For 17 crystals with the cubic perovskite structure that contain oxygen, the band gaps given below were obtained from MS2 calculations performed in GPAW 26.7.0. Before these calculations, all structures were relaxed with r2SCAN. The mean atomic mass is not a result of the calculations but follows directly from the chemical formula.

```
crystal,mean atomic mass (u),band gap (eV)
CaTiO3,27,2.327
CaZrO3,36,3.712
CaSnO3,41,2.192
SrGeO3,42,0.378
CdTiO3,42,0.238
LaAlO3,43,3.674
BaTiO3,47,2.118
ZrCdO3,50,0.000
SrSnO3,51,1.816
CaHfO3,53,4.020
CaWO3,54,0.000
BaNbO3,56,0.000
BaSnO3,61,1.216
SrWO3,64,0.000
HfCdO3,68,0.000
NbPbO3,70,0.000
BaWO3,74,0.000
```

For CaSnO3 2.192 eV, SrSnO3 1.816 eV, BaSnO3 1.216 eV, which differ only in one element taken down a group, the band gap falls steadily. For the majority of entries, a higher mean atomic mass is accompanied by a smaller band gap.

CaHfO3 and SrGeO3 run counter to this trend. The mean atomic mass is 53 u for CaHfO3 and 42 u for SrGeO3, whereas the band gap is 4.020 eV and 0.378 eV, so that the band gap of CaHfO3 is larger despite its higher mean atomic mass. For the 5 crystals that contain calcium, the band gap averages 2.450 eV. The other crystals average 0.787 eV. ZrCdO3 (50 u) and SrSnO3 (51 u) are nearly matched in mean atomic mass. Their band gap, by contrast, is 0.000 eV and 1.816 eV, respectively.